**Crystals that contain scandium compared by minimum direct gaps**

Below are 14 crystals that contain scandium. Their minimum direct gaps were calculated using HSE03 as implemented in VASP 6.6.1. Relaxation of the structures had been done with r2SCAN ahead of these runs. The mean atomic mass column is derived from the formula and is not a result of the runs.

| crystal | structure | minimum direct gap (eV) | mean atomic mass (u) |
|---|---|---|---|
| Na3ScCl4F2 | I4/mmm | 5.53 | 29 |
| Sc2PbB2Se7 | R32 | 2.55 | 73 |
| Y2ScAlN4 | P2/m | 1.07 | 38 |
| ScAlIn2N4 | Cm | 2.79 | 45 |
| Ca2ScTaO6 | P4/mmm | 3.13 | 40 |
| Sc5InN6 | C2/m | 1.38 | 35 |
| LaYSc2O6 | P4/mmm | 3.77 | 41 |
| YScAl2N4 | P4mm | 1.05 | 30 |
| ScZn4AlO7 | P6_3/mmc | 3.40 | 34 |
| Sc2PbB2S7 | R32 | 2.98 | 45 |
| LuScTa2O8 | P2 | 5.49 | 59 |
| Ba2ScTaO6 | P4/mmm | 2.31 | 60 |
| Na3ScI4F2 | I4/mmm | 3.76 | 66 |
| Na3ScBr4F2 | I4/mmm | 4.81 | 47 |

The values give no clear sign that minimum direct gap and mean atomic mass are connected in this set. Although their minimum direct gaps are close, at 5.53 eV for Na3ScCl4F2 and 5.49 eV for LuScTa2O8, the mean atomic masses differ clearly: 29 u against 59 u. The largest minimum direct gap belongs to Na3ScCl4F2 (5.53 eV), the smallest minimum direct gap to YScAl2N4 (1.05 eV).